# Calculated Debye temperature, lattice parameter a and elastic constant C44 of crystals with the fluorite structure

The Debye temperature, lattice parameter a and elastic constant C44 shown below were computed for 11 crystals with the fluorite structure using MACE-MPA-0 in MACE. The mean atomic mass simply reflects the formula of each crystal and is not a calculated result.

```
crystal  elastic Debye temperature (K)  mean atomic mass (u)  a (Å)  C44 (GPa)
VH2                                724                 17.65  4.212         73
CrH2                               684                 18.00  4.106         64
ZrO2                               550                 41.07  5.158         39
NbH2                               496                 31.64  4.553         61
HfO2                               484                 70.16  5.073         60
NiSi2                              458                 38.29  5.447         56
TbH2                               403                 53.65  5.229         81
CdF2                               275                 50.14  5.493         14
NiAs2                              230                 69.51  5.901         14
PtSn2                              179                144.17  6.560         18
SrI2                                99                113.81  8.050          0
```

On the whole, the lattice parameter a is smaller where the Debye temperature is higher, although the trend is not strict. Not every pair follows this pattern. Although VH2 has a higher Debye temperature than CrH2, 724 K versus 684 K, its lattice parameter a of 4.212 Å is larger than that of CrH2, which is 4.106 Å. The mean Debye temperature is 577 K among the 4 crystals that contain hydrogen and 325 K among the remaining ones. Of all entries, VH2 shows the highest Debye temperature and SrI2 the lowest.